## Energy above the bulk, band gap, layer spacing and mean nearest-neighbour distance in a set of sheets that contain selenium

We calculated the energy above the bulk, band gap, layer spacing and mean nearest-neighbour distance of 8 sheets that contain selenium with r2SCAN+rVV10 in VASP, and the table collects the results.

| crystal | form | energy above the bulk (J/m²) | band gap (eV) | layer spacing (Å) | mean nearest-neighbour distance (Å) |
|---|---|---|---|---|---|
| InSe | 2 layers | 0.24 | 1.51 | 8.502 | 2.6453 |
| ReMoSe4 | 2 layers | 0.40 | 0.00 | 6.571 | 2.5072 |
| MoSeS | 2 layers | 0.42 | 0.88 | 6.371 | 2.4484 |
| SnSe2 | 2 layers | 0.28 | 0.99 | 6.258 | 2.7106 |
| SnSeS | 3 layers | 0.29 | 0.90 | 6.118 | 2.6264 |
| TiSn2Se2S4 | 2 layers | 0.29 | 0.41 | 6.046 | 2.5253 |
| VSn2Se5S | 2 layers | 0.31 | 0.00 | 5.955 | 2.4986 |
| SnSe | 3 layers | 0.50 | 1.05 | 5.776 | 2.7347 |

Crystals with a larger band gap mostly have a larger mean nearest-neighbour distance as well. MoSeS and ReMoSe4 go against this tendency: MoSeS has the larger band gap (0.88 eV against 0.00 eV), yet its mean nearest-neighbour distance, 2.4484 Å, is smaller than that of ReMoSe4, 2.5072 Å.